## Crystals that contain tungsten: density and mean nearest-neighbour distance

The density and mean nearest-neighbour distance given here for 11 crystals that contain tungsten came from PET-OMat-S+D3(BJ) calculations run in UPET 0.3.1. No calculation was needed for the mean atomic mass, which followed from the formula. Some of the crystals listed here exist only on paper. The calculations did not establish whether each of them can be made.

| crystal | mean atomic mass (u) | density (g/cm³) | mean nearest-neighbour distance (Å) |
|---|---|---|---|
| WTeSe (P6_3mc) | 130.1 | 9.8 | 2.61 |
| WMo2Te2Se2S2 (P3m1) | 94.8 | 7.5 | 2.55 |
| W3MoSe8 (Imm2) | 106.6 | 8.9 | 2.53 |
| WMoSe4 (Pmmn) | 99.3 | 8.3 | 2.53 |
| W3MoSe6S2 (P3m1) | 98.8 | 8.5 | 2.49 |
| W3MoTe2SeS5 (Pm) | 95.2 | 8.0 | 2.46 |
| W2SeS3 (P-3m1) | 90.5 | 8.2 | 2.43 |
| W3SeS5 (Cm) | 87.9 | 8.1 | 2.42 |
| Cu2WSe2S2 (P2) | 76.1 | 5.8 | 2.29 |
| WS3 (P4/ncc) | 70.0 | 4.9 | 2.22 |
| GaCuW2O8 (P2) | 52.4 | 7.9 | 1.92 |

Of all entries, WTeSe had the largest mean nearest-neighbour distance, at 2.61 Å, and GaCuW2O8 the smallest, at 1.92 Å. In most pairs of crystals, the one with the higher mean atomic mass also had the larger mean nearest-neighbour distance. Not every pair followed it. W3MoSe6S2 had a higher mean atomic mass than WMo2Te2Se2S2 (98.8 u against 94.8 u), but a mean nearest-neighbour distance of 2.49 Å, which was smaller than the 2.55 Å of WMo2Te2Se2S2.